Below are 9 crystals that contain cadmium. Their effective electron mass and band gap were computed at the PBEsol level with VASP. The geometries used here come from an earlier relaxation with PBE. Not every crystal in this list may be possible to make. Calculations of this kind do not answer that question. Some exist only on paper.

```
crystal	electron mass (mₑ)	band gap (eV)
MgZn3CdTe5 (R3m)	0.076	0.750
MgZnCdTe3 (P3m1)	0.090	0.885
Mg2Cd4Se5S (P3m1)	0.107	0.843
Mg2ZnCd3Se5S (P3m1)	0.112	0.796
Mg2Zn3CdSe5S (P3m1)	0.131	1.004
CdZnS2 (P3m1)	0.133	1.184
ZnCdGe2O6 (R3)	0.189	1.622
Cd3Br4F2 (I4/mmm)	0.256	1.568
Li6CdCl8 (Fm-3m)	0.469	4.044
```

The effective electron mass ranges from 0.076 mₑ for MgZn3CdTe5 to 0.469 mₑ for Li6CdCl8. So Li6CdCl8 has the largest value, and MgZn3CdTe5 has the smallest. There is a general trend between the band gap and the effective electron mass. It is not strict, but a larger band gap mostly means a larger effective electron mass. An example against the trend is MgZnCdTe3 compared with Mg2ZnCd3Se5S. With 0.885 eV against 0.796 eV, MgZnCdTe3 has the larger band gap. Its effective electron mass, however, is smaller: 0.090 mₑ against 0.112 mₑ.